This table covers 7 crystals with the spinel structure. For each crystal it gives the lattice parameter a, density and formation energy. The values come from calculations with r2SCAN, run in the unnamed code.

| crystal | a (Å) | density (g/cm³) | formation energy (eV/atom) |
|---|---|---|---|
| Cr2FeTe4 | 11.352 | 6.1 | -0.31 |
| Cr2FeSe4 | 10.503 | 5.5 | -0.70 |
| Cr2FeS4 | 9.957 | 3.9 | -0.95 |
| Ti2CuS4 | 9.976 | 3.8 | -1.39 |
| AlCo2O4 | 8.174 | 5.1 | -1.91 |
| Cr2FeO4 | 8.349 | 5.1 | -2.13 |
| Zn2SiO4 | 8.143 | 5.5 | -2.16 |

As a rule, a larger lattice parameter a goes with a higher formation energy in this table. Ti2CuS4 and Cr2FeS4 form an exception. Ti2CuS4 has the larger lattice parameter a of the two, with 9.976 Å against 9.957 Å. Its formation energy, however, is lower, with -1.39 eV/atom against -0.95 eV/atom. Among these crystals, the formation energy is highest for Cr2FeTe4 (-0.31 eV/atom). It is lowest for Zn2SiO4 (-2.16 eV/atom).